The table below lists the densities of states near the Fermi level I have calculated so far for 8 crystals of space group P-3m1, using LDA in Elk. For the structures I used geometries previously relaxed with PBE+D3(BJ). The column of mean atomic mass is derived from the formula of each crystal rather than calculated.

```
crystal	mean atomic mass (u)	DOS within 0.2 eV of the Fermi level (states/eV per atom)
ReSeS	99	0.627
GeSeS	61	0.227
NbSeS	68	0.891
TiVS4	38	0.591
PtSnSe4	105	0.202
Li2Ag4O3	55	0.476
LiHgB2C2	42	0.238
TiPtS4	62	0.214
```

Among these results, PtSnSe4 has the lowest density of states near the Fermi level (0.202 states/eV per atom) and NbSeS the highest density of states near the Fermi level (0.891 states/eV per atom). In this table, the density of states near the Fermi level and the mean atomic mass show no clear connection.